We calculated mean nearest-neighbour distance, band gap and density for 9 crystals that contain oxygen. The method was PBE, and the program was SIESTA.

```
crystal            mean nearest-neighbour distance (Å)  band gap (eV)  density (g/cm³)
Hf3GeO8 (C2)                                     1.872            4.8            3.606
HfTiO4 (F-43m)                                   1.840            4.0            2.929
Zr3HfO8 (Cmmm)                                   2.109            3.5            6.160
Au2O3 (Fdd2)                                     2.023            0.7           10.590
PtIrO4 (Cmmm)                                    1.985            0.0           11.244
Hf6CO (P312)                                     2.251            0.0           12.751
Ca2TiReO6 (Fm-3m)                                2.119            0.0            5.673
TcO3 (ReO3 type)                                 1.887            0.0            4.511
ScTiBi2O6 (R3)                                   2.098            0.0            7.587
```

Where the density is higher, the mean nearest-neighbour distance is usually larger too. One exception involves PtIrO4 and Ca2TiReO6. Of the two, PtIrO4 has the higher density, 11.244 g/cm³ to 5.673 g/cm³. Its mean nearest-neighbour distance, at 1.985 Å, is smaller than the 2.119 Å of Ca2TiReO6.

Au2O3 and Zr3HfO8 form one more exception. Au2O3 has the higher density of the two, 10.590 g/cm³ against 6.160 g/cm³. Its mean nearest-neighbour distance is smaller all the same, 2.023 Å against 2.109 Å. Hf6CO has the largest mean nearest-neighbour distance in the table, at 2.251 Å. HfTiO4 has the smallest, at 1.840 Å.